## A look at crystals that contain indium through their formation energy and volume per atom

Using Quantum ESPRESSO and the PBE method, we computed the formation energy and volume per atom for 9 crystals that contain indium, and the table gathers them in one place. One column is different in kind: the mean atomic mass is simply worked out from the formula of each crystal.

| crystal | structure | formation energy (eV/atom) | volume per atom (Å³) | mean atomic mass (u) |
|---|---|---|---|---|
| ScAl2InO6 | R3 | -2.67 | 10.299 | 31 |
| ZrHfIn3Au3 | Fmm2 | -0.31 | 20.426 | 151 |
| AlIn2B5N8 | P3m1 | -0.27 | 8.708 | 26 |
| Ga2In2SbAs3 | R3m | -0.19 | 28.280 | 89 |
| Al2GaInSb4 | P-42m | -0.15 | 31.580 | 91 |
| GaIn4N5 | R3m | 0.03 | 15.155 | 60 |
| GaIn5N6 | Pm | 0.03 | 15.251 | 61 |
| InCuAg | P3m1 | 0.09 | 17.650 | 95 |
| InBSbAs | R3m | 0.22 | 23.778 | 81 |

The largest volume per atom belongs to Al2GaInSb4 (31.580 Å³), while AlIn2B5N8 has the smallest (8.708 Å³). As a rule of thumb, the mean atomic mass follows the volume per atom here. A crystal whose volume per atom is larger mostly has a mean atomic mass that is higher. Compare Ga2In2SbAs3 and ZrHfIn3Au3: the volume per atom is larger for Ga2In2SbAs3 (28.280 Å³, against 20.426 Å³), while the mean atomic mass is lower (89 u, against 151 u). InBSbAs and InCuAg also go against the trend. Although InBSbAs has the larger volume per atom of the two (23.778 Å³ versus 17.650 Å³), the mean atomic mass of InBSbAs is lower: 81 u, compared with 95 u for InCuAg. On average, the volume per atom is 27.879 Å³ for the 3 crystals that contain antimony and 14.581 Å³ for the remaining ones.